Crystals that contain selenium: minimum direct gaps

The minimum direct gaps given here for 12 crystals that contain selenium come from HSEsol calculations in VASP. Structures had been relaxed with r2SCAN before these calculations. The formula, not the calculation, gives the mean atomic mass.

| crystal | structure | mean atomic mass (u) | minimum direct gap (eV) |
|---|---|---|---|
| Ge2Bi2Te4Se | Cm | 128 | 0.38 |
| HgCdSe2 | R3m | 118 | 0.41 |
| InAgSe2 | I-42d | 95 | 0.82 |
| Ge3Te2Se | C2/m | 92 | 0.51 |
| InCuSe2 | I-42d | 84 | 0.67 |
| Al2BiSe4 | P4/nnc | 83 | 3.01 |
| MgCd2Se3 | Cmc2_1 | 81 | 2.07 |
| Sc2GaInSe6 | R3 | 75 | 1.62 |
| AlCdAsSe | R3m | 73 | 1.84 |
| FeSe2 | Pnnm | 71 | 2.17 |
| ScCu3Se3 | R-3 | 68 | 1.79 |
| ZnAlAsSe | R3m | 62 | 2.29 |

Of these crystals, Al2BiSe4 has the largest minimum direct gap, at 3.01 eV, and Ge2Bi2Te4Se the smallest minimum direct gap, at 0.38 eV. A larger minimum direct gap tends to go with a lower mean atomic mass. Al2BiSe4 and ScCu3Se3 run against the tendency. Al2BiSe4 has the larger minimum direct gap, 3.01 eV against 1.79 eV, yet the higher mean atomic mass, 83 u against 68 u. Of the crystals, 3 contain aluminium. Their mean minimum direct gap is 2.38 eV, against 1.16 eV for the rest.